Calculated surface energy and mean nearest-neighbour distance of films with (11-20) faces

For 11 films with (11-20) faces, the surface energy and mean nearest-neighbour distance were computed with MACE-MPA-0 in MACE 0.3.16, and the results appear in the table.

```
crystal            crystal structure    film  surface energy (J/m²)  mean nearest-neighbour distance (Å)
NaSbTeSe(11-20)                  R3m   8.4 Å                   0.22                                2.756
B2PN(11-20)                      R3m   7.3 Å                   0.68                                1.637
WN(11-20)                    WC type   5.7 Å                   2.11                                2.058
ScGaN2(11-20)                   R-3m   4.7 Å                   2.02                                2.078
Al2CO(11-20)                   P-6m2  10.4 Å                   1.25                                1.954
MgAu2Sn2Pb(11-20)                R3m   6.9 Å                   0.51                                2.808
SrZn2SbAs(11-20)                P3m1   4.3 Å                   0.46                                2.680
Al2AsP(11-20)                    R3m   9.9 Å                   0.72                                2.366
GaIn4Sb5(11-20)                  R3m   9.3 Å                   0.38                                2.791
AlGaSbAs(11-20)                 P3m1   6.2 Å                   0.42                                2.496
ZnCdSeS(11-20)                   R3m   6.1 Å                   0.26                                2.416
```

No crystal in the table exceeded the surface energy of WN(11-20), which came to 2.11 J/m², and none fell below the 0.22 J/m² of NaSbTeSe(11-20). Crystals with a higher surface energy mostly had a smaller mean nearest-neighbour distance. The tendency did not hold for MgAu2Sn2Pb(11-20) and ZnCdSeS(11-20). Although MgAu2Sn2Pb(11-20) had the higher surface energy, 0.51 J/m² against 0.26 J/m², its mean nearest-neighbour distance was larger (2.808 Å against 2.416 Å). The comparison of ScGaN2(11-20) with B2PN(11-20) turned up a further case. The surface energy of ScGaN2(11-20) was higher (2.02 J/m² versus 0.68 J/m²), and yet the mean nearest-neighbour distance of ScGaN2(11-20) was larger (2.078 Å versus 1.637 Å). The mean surface energy was 1.60 J/m² for the 3 crystals that contain nitrogen and 0.53 J/m² for the remainder.